The following 13 crystals of space group R32 are shown with density and volume per atom. The calculations used PBE and were run in VASP 6.6.1. The mean atomic mass is fixed by the formula. It is not an output of the calculations.

```
crystal,density (g/cm³),mean atomic mass (u),volume per atom (Å³)
Hf2H3,11.8,72,10.1
Sn2Bi3O3,8.3,114,22.9
Zr3Bi2F3,8.0,94,19.3
Cd3O,7.5,88,19.7
InWTe3,7.4,136,30.4
PtTeSe3,7.4,112,25.2
SnTe5,6.5,126,32.4
Zr5Si,6.3,81,21.4
Cd3Te2,6.0,118,32.6
Zr3S2,5.5,68,20.2
Ba2B,4.5,95,35.1
Y,4.1,89,36.2
Sn3S5,3.2,65,33.8
```

Of these crystals, Hf2H3 has the highest density, at 11.8 g/cm³. Sn3S5 has the lowest density, at 3.2 g/cm³. Where the density is higher, the volume per atom is mostly smaller. InWTe3 and Zr3S2 go against this. The density of InWTe3 is higher, 7.4 g/cm³ against 5.5 g/cm³. Yet its volume per atom is larger, 30.4 Å³ against 20.2 Å³. The mean atomic mass of InWTe3 is 136 u. That of Zr3S2 is 68 u. This difference makes InWTe3 denser, even with its larger volume per atom. Density is mean atomic mass over volume per atom. Compare Cd3O and InWTe3. Their density is almost equal (7.5 g/cm³ and 7.4 g/cm³), but their volume per atom is not (19.7 Å³ and 30.4 Å³).